# Computed outward shift of the neighbours, defect formation energy and maximum shift of a host atom of phosphorus vacancies

For 10 phosphorus vacancies, the outward shift of the neighbours, defect formation energy and maximum shift of a host atom were obtained from PET-OMat-S calculations carried out in UPET 0.3.1, and the results are compiled below.

| crystal | crystal structure | defect | mean outward shift of neighbours (Å) | defect formation energy (eV) | max. shift of a host atom (Å) |
|---|---|---|---|---|---|
| TiCu4As2P2 | P4/mmm | P vacancy (8-fold site), cell of 35 atoms | -0.2 | 0.71 | 0.79 |
| B4SbP3 | P-43m | P vacancy, cell of 31 atoms | -0.2 | 5.19 | 0.49 |
| Al2GaIn2P5 | R3m | P vacancy (site 1 of 5), cell of 29 atoms | -0.2 | 1.97 | 0.32 |
| K4ZnP2 | R-3m | P vacancy, +1% biaxial strain in the (0001) plane, cell of 27 atoms | -0.3 | 2.20 | 0.26 |
| Al6Sb3AsP2 | Pmm2 | P vacancy (site 2 of 2), cell of 47 atoms | -0.1 | 3.78 | 0.23 |
| Ca3As2P | P-62m | P vacancy, cell of 35 atoms | -0.2 | 1.77 | 0.18 |
| Al6GaP7 | Cm | P vacancy (site 6 of 7), cell of 41 atoms | -0.1 | 3.65 | 0.18 |
| Na4CuAuP2 | C2/m | P vacancy, cell of 31 atoms | 0.0 | 2.17 | 0.16 |
| SrMn2P2 | P-3m1 | P vacancy, cell of 29 atoms | 0.0 | 3.90 | 0.11 |
| GaAlP2 | P-4m2 | P vacancy (next to 4 Al), cell of 31 atoms | -0.1 | 3.78 | 0.11 |

A larger maximum shift of a host atom is generally accompanied by a smaller outward shift of the neighbours, although the trend is not strict. An exception is provided by the P vacancy in TiCu4As2P2 and the P vacancy in K4ZnP2: the P vacancy in TiCu4As2P2 has the larger maximum shift of a host atom (0.79 Å against 0.26 Å), yet its outward shift of the neighbours is larger (-0.2 Å against -0.3 Å).

The defects considered are neutral, and the pure elements serve as reference for the exchanged atoms in their energies.